The following table reports calculated values of the density and volume per atom for 17 crystals of four elements, obtained at the PBEsol level in SIESTA.

| crystal | structure | density (g/cm³) | volume per atom (Å³) |
|---|---|---|---|
| TaNbPtRu5 | Pmm2 | 14.0 | 14.5 |
| Sr2ZrSnO6 | I4/m | 5.9 | 13.6 |
| TiCo2NiSi2 | Pmc2_1 | 6.6 | 11.8 |
| Ba2NbSnO6 | Fm-3m | 6.5 | 14.9 |
| AlCuHg2Se4 | I-4 | 6.8 | 24.7 |
| Zn2CdHg2S5 | Imm2 | 5.8 | 22.9 |
| Sc2AlGa2N5 | R-3m | 5.4 | 10.0 |
| HfTa2WC4 | R3m | 14.5 | 11.1 |
| MgZn2CdTe4 | Pmm2 | 5.1 | 31.4 |
| LiAlAgAu | F-43m | 9.0 | 15.7 |
| YScInN3 | Cmmm | 6.2 | 12.9 |
| TiTaSiGe | Pmm2 | 8.8 | 15.5 |
| Si3GeSnC3 | Cm | 4.6 | 14.0 |
| RbKW2O6 | Fm-3m | 8.0 | 12.2 |
| Zn3AlInO6 | R3m | 5.7 | 11.5 |
| Al2InAs2P | Imm2 | 4.0 | 23.9 |
| Cd4SnTeSe4 | R3m | 7.0 | 24.1 |

Al2InAs2P has the lowest density in the table, 4.0 g/cm³, whereas that of HfTa2WC4, 14.5 g/cm³, is the highest. Within this table, the density and the volume per atom show no clear relation to each other. Density follows directly from two quantities, the mean atomic mass and the volume per atom: dividing the former, in u, by the latter, in Å³, and multiplying by 1.6605 yields the density in g/cm³.

Some of the crystals considered here exist only on paper, and calculations of this kind do not reveal whether all of them can be made.